Crystals of space group C2/m, calculated mean nearest-neighbour distance and formation energy

Below are the calculated mean nearest-neighbour distance and formation energy of 14 crystals of space group C2/m. All values were obtained with LDA in the unnamed code.

```
crystal     mean nearest-neighbour distance (Å)  formation energy (eV/atom)
TiO2                                     1.8361                     -3.4021
Li2TaVO6                                 1.8863                     -2.7161
ZrSiGe2O8                                1.8323                     -2.6420
V2Cd2O7                                  1.7870                     -2.1872
BaBiO3                                   2.2344                     -2.1325
ScAl3Ga2N6                               2.0189                     -1.2440
Hf6C5N                                   2.2770                     -1.2341
Ti5WC6                                   2.1230                     -0.8434
Nb6C5N                                   2.1811                     -0.7648
Ti4VCrC4                                 2.0390                     -0.6033
Co3Ni2Si10                               2.2750                     -0.5980
Fe3Ni3Se8                                2.3305                     -0.3422
Mg3Cd4                                   2.9460                     -0.0760
Mg3Al4                                   2.9038                      0.0210
```

- Where the mean nearest-neighbour distance is larger, the formation energy is usually higher as well.
- The tendency does not hold for BaBiO3 and Ti4VCrC4. The mean nearest-neighbour distance of BaBiO3 is larger, 2.2344 Å against 2.0390 Å, but its formation energy, -2.1325 eV/atom, is lower than that of Ti4VCrC4, -0.6033 eV/atom.
- At 2.9460 Å, the mean nearest-neighbour distance of Mg3Cd4 is the largest in the set. That of V2Cd2O7, 1.7870 Å, is the smallest.
- BaBiO3 and Co3Ni2Si10 have nearly the same mean nearest-neighbour distance (2.2344 Å and 2.2750 Å), but their formation energy differs clearly: -2.1325 eV/atom against -0.5980 eV/atom.